Calculated density and volume per atom of crystals of space group P2_1/m that contain oxygen

Values of density and volume per atom were computed with PET-MAD-S 1.6 in UPET for 8 crystals of space group P2_1/m that contain oxygen. They are listed below. Unlike the other columns, the mean atomic mass is not calculated but taken from the formula.

```
crystal   density (g/cm³)  volume per atom (Å³)  mean atomic mass (u)
BaTiO3               4.35                  17.8                 46.64
NaMoO3F              3.83                  13.4                 30.99
KIO3                 3.70                  19.2                 42.80
K2BiPCO7             3.57                  17.1                 36.85
CsPH2O4              3.29                  14.5                 28.74
KBrO3                3.02                  18.4                 33.40
K2HBrO               2.53                  23.0                 35.02
NaHO                 2.18                  10.1                 13.33
```

For most crystals in the table, a larger volume per atom corresponds to a higher mean atomic mass. K2HBrO has a larger volume per atom than BaTiO3 (23.0 Å³ against 17.8 Å³), but its mean atomic mass is lower (35.02 u against 46.64 u). Separating the 4 crystals that contain potassium from the others gives mean volumes per atom of 19.4 Å³ and 13.9 Å³, respectively. K2HBrO has the largest volume per atom (23.0 Å³) and NaHO the smallest (10.1 Å³).